**Arsenic-doped crystals that contain sulfur: calculated substitution energy and maximum gap near the Fermi level**

For 13 arsenic-doped crystals that contain sulfur, the substitution energy and maximum gap near the Fermi level were calculated with r2SCAN in GPAW 26.7.0. The results are given in the following table.

```
crystal	crystal structure	defect	substitution energy (eV)	max. gap near the Fermi level (eV)
Ag3SBr	R3	As-doped, cell of 35 atoms	1.579	0.75
CsLi3S2	P-3m1	As-doped, cell of 36 atoms	3.317	1.93
Cr2S3	R-3	As-doped, cell of 30 atoms	2.093	0.37
NaAlTeS	Pmm2	As-doped, cell of 32 atoms	0.564	0.30
Pb3Se2S	I4/mmm	As-doped, cell of 30 atoms	1.766	0.46
Zn5CdS6	P3m1	As-doped, cell of 36 atoms	2.582	2.02
Hf3Se5S	–	As-doped, sheet, cell of 36 atoms	2.762	0.93
Cd3Se2S	R3	As-doped, cell of 24 atoms	2.390	0.97
HgS	P3_221	As-doped, cell of 24 atoms	1.407	0.72
ZnS	zinc blende	As-doped, cell of 32 atoms	2.850	2.38
PbS	rock salt	As-doped, cell of 32 atoms	1.807	0.39
RuS2	Pa-3	As-doped, cell of 24 atoms	1.337	0.73
CdHgS2	R3m	As-doped, cell of 28 atoms	1.812	0.48
```

- In general, crystals with a larger maximum gap near the Fermi level also have a higher substitution energy, although the relation is not strict.
- The tendency is not followed by As-doped RuS2 and As-doped Cr2S3. Here As-doped RuS2 has the larger maximum gap near the Fermi level, 0.73 eV compared with 0.37 eV, while its substitution energy of 1.337 eV is lower than the value of 2.093 eV for As-doped Cr2S3.
- At 3.317 eV, the substitution energy of As-doped CsLi3S2 is the highest in this set. That of As-doped NaAlTeS, at 0.564 eV, is the lowest.

Only neutral defects are considered here. Atoms added or removed are exchanged with the pure elements.